Crystals that contain oxygen: effective electron mass, effective hole mass and mean nearest-neighbour distance

The table below holds the effective electron mass, effective hole mass and mean nearest-neighbour distance for 8 crystals that contain oxygen. All values are computed with PBEsol+U in SIESTA 5.4.2.

```
crystal     structure  electron mass (mₑ)  hole mass (mₑ)  mean nearest-neighbour distance (Å)
Li6ZnO4      P4_2/nmc                 0.5            1.74                                 1.93
Ti2N2O         Cmc2_1                 1.0            2.15                                 1.86
TaNbO5         Pmn2_1                 0.5            2.16                                 1.89
Nb2MoO8          Cmm2                 1.1            2.26                                 1.86
Ta2MoO8          Cmm2                 0.6            2.29                                 1.89
NaReO4         I4_1/a                 2.9            2.87                                 1.87
BaSrCu4O4       I-4m2                 0.5            3.48                                 1.98
CrAgMoBiO8        I-4                 1.6            4.91                                 1.85
```

Most crystals with a larger mean nearest-neighbour distance come out with a smaller effective electron mass. Compare NaReO4 with Ti2N2O. With 1.87 Å against 1.86 Å, NaReO4 has a larger mean nearest-neighbour distance, yet its effective electron mass of 2.9 mₑ is larger than the 1.0 mₑ of Ti2N2O. In this table BaSrCu4O4 reaches the largest mean nearest-neighbour distance, 1.98 Å, while CrAgMoBiO8 has the smallest mean nearest-neighbour distance, 1.85 Å.